## Ionisation energy, minimum direct gap and surface energy for a set of films with (110) faces that contain nitrogen

The table below lists the ionisation energy, minimum direct gap and surface energy of 9 films with (110) faces that contain nitrogen, calculated with PBEsol in Quantum ESPRESSO.

| crystal | crystal structure | film | ionisation energy (eV) | minimum direct gap (eV) | surface energy (J/m²) |
|---|---|---|---|---|---|
| NaPN2(110) | I-42d | 10.5 Å | 5.2 | 3.2 | 1.54 |
| LaTaN2O(110) | Fmmm | 11.2 Å | 4.8 | 1.2 | 1.28 |
| NaSi2N3(110) | Cmc2_1 | 4.8 Å | 4.3 | 3.1 | 1.43 |
| Sc2InN3(110) | I4/mmm | 6.8 Å | 4.1 | 1.3 | 1.14 |
| Sc2GaN3(110) | I4/mmm | 4.4 Å | 3.9 | 1.2 | 1.14 |
| Sc3AlInN5(110) | I4mm | 4.5 Å | 3.8 | 0.7 | 1.13 |
| LiZnN(110) | half-Heusler | 10.3 Å | 3.7 | 0.6 | 1.15 |
| YAl2N3(110) | Cmc2_1 | 5.0 Å | 3.5 | 1.7 | 1.67 |
| Ca3BN3(110) | P4/mmm | 12.5 Å | 2.7 | 0.7 | 0.66 |

- Of the crystals in the table, NaPN2(110) has the largest minimum direct gap (3.2 eV) and LiZnN(110) the smallest (0.6 eV).
- There is a general tendency for the surface energy to be higher in crystals whose minimum direct gap is larger.
- The tendency does not hold for Sc2InN3(110) and LaTaN2O(110). Although the minimum direct gap of Sc2InN3(110) is larger (1.3 eV, compared with 1.2 eV), its surface energy of 1.14 J/m² is lower than the 1.28 J/m² of LaTaN2O(110).